For 10 crystals that contain carbon, we calculated densities of states near the Fermi level with r2SCAN as implemented in VASP 6.6.1, and the results are collected below. For the structures, we relied on a prior relaxation with PBE. The mean atomic mass in the table is not a calculated result: it follows directly from the chemical formula.

| crystal | DOS within 0.2 eV of the Fermi level (states/eV per atom) | mean atomic mass (u) |
|---|---|---|
| SiC (rock salt) | 0.12 | 20.05 |
| SiC (NiAs type) | 0.10 | 20.05 |
| TiVC2 (R-3m) | 0.41 | 30.71 |
| V2AlC (P6_3/mmc) | 0.56 | 35.22 |
| Cd3Si3B2C2 (P-6m2) | 0.23 | 46.71 |
| Sc3PbC (Pm-3m) | 0.50 | 70.82 |
| ZrHfC2 (R-3m) | 0.13 | 73.43 |
| HfC (rock salt) | 0.12 | 95.25 |
| HfTaC2 (R-3m) | 0.21 | 95.87 |
| GeSnPbC (P-4m2) | 0.21 | 102.64 |

Sorting the table by density of states near the Fermi level does not bring the mean atomic mass into any clear order. Taking the 3 crystals that contain silicon on their own gives a mean density of states near the Fermi level of 0.15 states/eV per atom, against 0.31 states/eV per atom for the others. Looking at the density of states near the Fermi level, V2AlC sits at the top with 0.56 states/eV per atom, while SiC (NiAs type) is at the bottom with 0.10 states/eV per atom.